# Calculated gap between filled and empty levels, distance to the site's neighbours, change in volume per atom and substitution energy of point defects in crystals that contain tantalum

For 13 point defects in crystals that contain tantalum, the gap between filled and empty levels, distance to the site's neighbours, change in volume per atom and substitution energy were calculated in the unnamed plane-wave code at the r2SCAN level and are listed in the table.

| crystal | crystal structure | defect | gap between filled and empty levels (eV) | mean distance to neighbours (Å) | change in volume (%) | substitution energy (eV) |
|---|---|---|---|---|---|---|
| TaNbO5 | P1 | V-doped, cell of 42 atoms | 2.78 | 1.822 | −2.3 | 1.93 |
| Ta2NbN3 | R32 | V-doped, cell of 24 atoms | 0.00 | 2.201 | −1.5 | 0.27 |
| TaNbN2 | Cmc2_1 | Ti-doped, cell of 32 atoms | 0.00 | 2.226 | −0.6 | −0.47 |
| Ta2O5 | C2/c | Sb-doped, cell of 28 atoms | 3.49 | 1.987 | −0.4 | 5.68 |
| LiTaO3 | R3c | Au-doped, cell of 70 atoms | 2.20 | 1.998 | −0.3 | 12.29 |
| Mg2TaN3 | C2/m | Mo-doped, cell of 36 atoms | 0.00 | 2.111 | 0.0 | 3.12 |
| YTaO4 | P2/c | Ru-doped, cell of 24 atoms | 1.23 | 1.978 | 0.0 | 7.90 |
| TaCu3Te4 | P-43m | Bi-doped, cell of 32 atoms | 0.00 | 2.704 | 0.1 | 1.92 |
| TaNb2N3 | Cm | Hf-doped, cell of 36 atoms | 0.00 | 2.258 | 0.4 | −0.25 |
| Ba2LaTaO6 | R-3 | N-doped, cell of 30 atoms | 1.05 | 2.074 | 0.6 | 5.38 |
| ScTaO4 | P2/c | Zr-doped, cell of 24 atoms | 0.00 | 2.120 | 1.2 | 2.01 |
| Li7TaO6 | R3 | Zn-doped, cell of 28 atoms | 0.81 | 2.148 | 4.5 | 3.99 |
| Y2TaNbO8 | C2 | P-doped, cell of 24 atoms | 0.94 | 2.417 | 7.1 | 7.70 |

- The substitution energy mostly follows the gap between filled and empty levels. A crystal whose gap between filled and empty levels is larger usually also has a higher substitution energy.
- The tendency does not hold for V-doped TaNbO5 and P-doped Y2TaNbO8. With a gap between filled and empty levels of 2.78 eV against 0.94 eV, V-doped TaNbO5 still has a substitution energy of 1.93 eV, which is lower than the 7.70 eV of P-doped Y2TaNbO8.
- Among the 8 crystals that contain oxygen, the substitution energy averages 5.86 eV. The other crystals average 0.92 eV.
- Across the table the substitution energy ranges from −0.47 eV for Ti-doped TaNbN2 to 12.29 eV for Au-doped LiTaO3.